For 8 films that contain vanadium, we calculated the mean nearest-neighbour distance and surface energy with PBEsol, using CP2K. The results are collected in the following table.

```
crystal       crystal structure    film  mean nearest-neighbour distance (Å)  surface energy (J/m²)
VSn2(010)                  Fddd   4.7 Å                                 2.58                  0.973
TaVRu2(110)              P4/mmm   8.3 Å                                 2.56                  2.951
VP(10-10)             NiAs type  10.7 Å                                 2.34                  1.959
NbVCO(11-20)                R3m   4.6 Å                                 2.01                  2.715
VRuO4(010)                 Cmmm   9.9 Å                                 1.87                  1.026
LaVO4(110)             I4_1/amd  10.5 Å                                 1.83                  0.706
VAlO4(100)                I-4m2   5.5 Å                                 1.77                  0.802
V2CdO6(010)                C2/m   7.2 Å                                 1.75                  0.543
```

Of all crystals here, V2CdO6(010) comes out with the lowest surface energy, 0.543 J/m². At the other end is TaVRu2(110), with 2.951 J/m². Crystals with a larger mean nearest-neighbour distance mostly have a higher surface energy as well. VSn2(010) and NbVCO(11-20) go against this tendency. With a mean nearest-neighbour distance of 2.58 Å, VSn2(010) is above NbVCO(11-20) (2.01 Å), while the surface energy of VSn2(010), 0.973 J/m², is lower than that of NbVCO(11-20), 2.715 J/m². The mean nearest-neighbour distance is almost equal for VSn2(010) (2.58 Å) and TaVRu2(110) (2.56 Å). Their surface energy differs clearly, with 0.973 J/m² against 2.951 J/m². Averaged over the 5 crystals that contain oxygen, the surface energy is 1.158 J/m². For the remaining crystals the mean is 1.961 J/m².